**Calculated minimum direct gaps of crystals that contain oxygen**

This table collects the minimum direct gaps of 11 crystals that contain oxygen. The values come from optB86b-vdW calculations carried out in VASP 6.6.1. The structures used here are those obtained by relaxation with PBE+D3(BJ). The mean atomic mass follows directly from each formula and is not a calculated quantity.

```json
[
  {"crystal": "AuHO", "structure": "Aem2", "minimum direct gap (eV)": 0.4, "mean atomic mass (u)": 71.3},
  {"crystal": "Tl2O", "structure": "R-3m", "minimum direct gap (eV)": 0.5, "mean atomic mass (u)": 141.6},
  {"crystal": "NbI2O", "structure": "C2", "minimum direct gap (eV)": 0.8, "mean atomic mass (u)": 90.7},
  {"crystal": "Bi2S2O", "structure": "P4/nmm", "minimum direct gap (eV)": 0.9, "mean atomic mass (u)": 99.6},
  {"crystal": "ZnCdSn2O4", "structure": "P4/nmm", "minimum direct gap (eV)": 1.1, "mean atomic mass (u)": 59.9},
  {"crystal": "Sn3PbO4", "structure": "Amm2", "minimum direct gap (eV)": 1.6, "mean atomic mass (u)": 78.4},
  {"crystal": "SnPbO2", "structure": "P4/nmm", "minimum direct gap (eV)": 1.7, "mean atomic mass (u)": 89.5},
  {"crystal": "AgNO2", "structure": "Imm2", "minimum direct gap (eV)": 1.8, "mean atomic mass (u)": 38.5},
  {"crystal": "GeO2", "structure": "P4_2/nmc", "minimum direct gap (eV)": 2.2, "mean atomic mass (u)": 34.9},
  {"crystal": "Ta2Mo2O11", "structure": "R-3m", "minimum direct gap (eV)": 2.6, "mean atomic mass (u)": 48.7},
  {"crystal": "CaH2O2", "structure": "P-3m1", "minimum direct gap (eV)": 4.3, "mean atomic mass (u)": 14.8}
]
```

Crystals with a larger minimum direct gap tend to have a lower mean atomic mass. Bi2S2O and AuHO depart from this. Bi2S2O has the larger minimum direct gap (0.9 eV against 0.4 eV), yet its mean atomic mass is higher (99.6 u against 71.3 u). Of all entries, CaH2O2 has the largest minimum direct gap, at 4.3 eV. AuHO has the smallest, at 0.4 eV.